Listed below are 9 films that contain silicon, each with its electron affinity, band gap and ionisation energy as calculated with LAK in VASP. The structures used here had been relaxed beforehand with PBEsol.

| crystal | crystal structure | film | electron affinity (eV) | band gap (eV) | ionisation energy (eV) |
|---|---|---|---|---|---|
| SnSiO4(010) | Pc | 16.0 Å | 5.4 | 3.4 | 8.74 |
| Si2SO3(0001) | – | 7 Å, S at the surface | 4.1 | 3.5 | 7.55 |
| Al2SiGeO7(010) | Cm | 11.8 Å | 3.9 | 3.7 | 7.53 |
| SiGeO4(110) | C222_1 | 15.0 Å | 3.7 | 5.0 | 8.70 |
| SiGe(110) | zinc blende | 21.5 Å, H-capped | 3.3 | 1.3 | 4.67 |
| SiGe3(11-20) | P3m1 | 11.9 Å, H-capped | 3.2 | 1.4 | 4.62 |
| Si5Sn(010) | Imm2 | 5.9 Å, H-capped | 3.0 | 1.6 | 4.55 |
| SiSn(110) | zinc blende | 6.4 Å, H-capped | 2.9 | 2.0 | 4.91 |
| Si3Sn(11-20) | P3m1 | 4.0 Å, H-capped | 2.5 | 3.3 | 5.73 |

Where the ionisation energy is higher, the electron affinity is usually larger too. Against this tendency, Si3Sn(11-20) has a higher ionisation energy than SiGe3(11-20) (5.73 eV against 4.62 eV) but a smaller electron affinity (2.5 eV against 3.2 eV).